## Calculated defect formation energy, gap between filled and empty levels, maximum atomic spin moment and maximum shift of a host atom of fluorine vacancies

This table holds the defect formation energy, gap between filled and empty levels, maximum atomic spin moment and maximum shift of a host atom that I calculated for 8 fluorine vacancies. The calculations were done with PBEsol in the unnamed plane-wave code.

| crystal | crystal structure | defect | defect formation energy (eV) | gap between filled and empty levels (eV) | max. spin moment of an atom (μB) | max. shift of a host atom (Å) |
|---|---|---|---|---|---|---|
| CrF3 | R-3c | F vacancy, cell of 31 atoms | 4.7 | 0.132 | 2.60 | 0.07 |
| BaCuF4 | Cmc2_1 | F vacancy (site 1 of 4), cell of 23 atoms | 2.7 | 0.188 | 0.59 | 0.43 |
| CuSnF6 | P-1 | F vacancy (site 3 of 3), cell of 31 atoms | 3.1 | 0.000 | 0.64 | 0.61 |
| K2TiF6 | P-3m1 | F vacancy, cell of 26 atoms | 5.1 | 0.000 | 0.34 | 1.01 |
| RbKAlAgF6 | F-43m | F vacancy, cell of 39 atoms | 5.1 | 0.306 | 0.16 | 0.98 |
| Cs2LiGaF6 | P-3m1 | F vacancy, cell of 29 atoms | 5.5 | 0.788 | 0.11 | 0.29 |
| RbAsF6 | R-3 | F vacancy, cell of 23 atoms | 3.9 | 0.822 | 0.12 | 0.24 |
| NiF2 | P4_2/mnm | F vacancy, cell of 23 atoms | 1.8 | 0.000 | 1.56 | 0.06 |

The largest maximum atomic spin moment in the table belongs to the F vacancy in CrF3 (2.60 μB), the smallest to the F vacancy in Cs2LiGaF6 (0.11 μB). On the whole, a larger gap between filled and empty levels goes with a smaller maximum atomic spin moment in this table. The F vacancy in CrF3 and the F vacancy in CuSnF6 are an exception. The F vacancy in CrF3 has the larger gap between filled and empty levels (0.132 eV against 0.000 eV). Yet its maximum atomic spin moment is larger, at 2.60 μB against 0.64 μB.